The change in volume per atom and density of states near the Fermi level in the following table were computed in Quantum ESPRESSO with PBEsol, for 15 point defects in crystals that contain silicon.

```
crystal,crystal structure,defect,change in volume (%),DOS within 0.4 eV of the Fermi level (states/eV per atom)
SiSn7,P-43m,"Sb-doped, cell of 32 atoms",2.3,0.14
Si5C,I-4m2,"N-doped, cell of 30 atoms",-0.1,0.14
SnGeSiC,P3m1,"Sb-doped, cell of 36 atoms",0.6,0.14
Si2GeC,P3m1,12.5% B,1.4,0.15
CoNiSi4,R-3m,"Pt-doped, cell of 24 atoms",3.5,0.20
PtSi,Pnma,25% Al,0.5,0.21
NiSi,Pnma,25% Ge,2.7,0.28
Pd2Si,P-62m,16.7% Al,0.8,0.30
PdRuSi4,R-3m,6.25% As,1.1,0.33
NbSiC2,P3m1,6.25% N,-0.7,0.35
NiPtSi,half-Heusler,"Cu-doped, cell of 24 atoms",-0.7,0.48
ZrTi3Si3Ge,Pm,"8.33% Sb, +2.4% biaxial strain in the (001) plane",1.1,0.49
LaRu3Si2,P6/mmm,16.7% Sb,3.2,0.74
WSi2,I4/mmm,"25% Ni, −3.6% biaxial strain in the (001) plane",2.8,0.78
V3Si,Pm-3n,"Hf-doped, cell of 32 atoms",2.1,1.22
```

On average, the change in volume per atom is 0.3 % for the 4 crystals that contain carbon and 1.8 % for the remaining ones. Knowing the density of states near the Fermi level of one of these crystals doesn't tell you much about its change in volume per atom.